For 11 crystals that contain nickel we calculated the mean nearest-neighbour distance, density and net spin moment per atom with LDA, using SIESTA, and collected the results in the table below.

| crystal | mean nearest-neighbour distance (Å) | density (g/cm³) | net moment per atom (μB) |
|---|---|---|---|
| Al2NiS4 (C2/m) | 2.33 | 3.67 | 0.000 |
| NiO (R-3m) | 2.03 | 7.37 | 0.000 |
| FeNiPt2 (Cmmm) | 2.60 | 16.46 | 0.000 |
| MnCoNi2B4 (Pm) | 1.93 | 7.51 | 0.000 |
| NiCu (CsCl type) | 2.38 | 9.72 | 0.000 |
| NiO2 (rutile) | 1.82 | 5.91 | 0.166 |
| V2MnNiO7 (C2) | 1.76 | 4.43 | 0.594 |
| CoNi2Cu (P2/m) | 2.41 | 9.76 | 0.621 |
| Fe2Ni3Au3 (Pmmm) | 2.57 | 14.06 | 0.979 |
| Co5Ni2Cu (P3m1) | 2.40 | 9.76 | 1.091 |
| Co2Ni (P4/nmm) | 2.42 | 9.76 | 1.230 |

As a rule, the density is higher where the mean nearest-neighbour distance is larger. This is a tendency, not a strict law. Al2NiS4 and MnCoNi2B4 go against this tendency. Al2NiS4 has the larger mean nearest-neighbour distance of the two (2.33 Å against 1.93 Å), yet its density (3.67 g/cm³) is lower than that of MnCoNi2B4 (7.51 g/cm³). The mean nearest-neighbour distance ranges from 1.76 Å for V2MnNiO7 to 2.60 Å for FeNiPt2.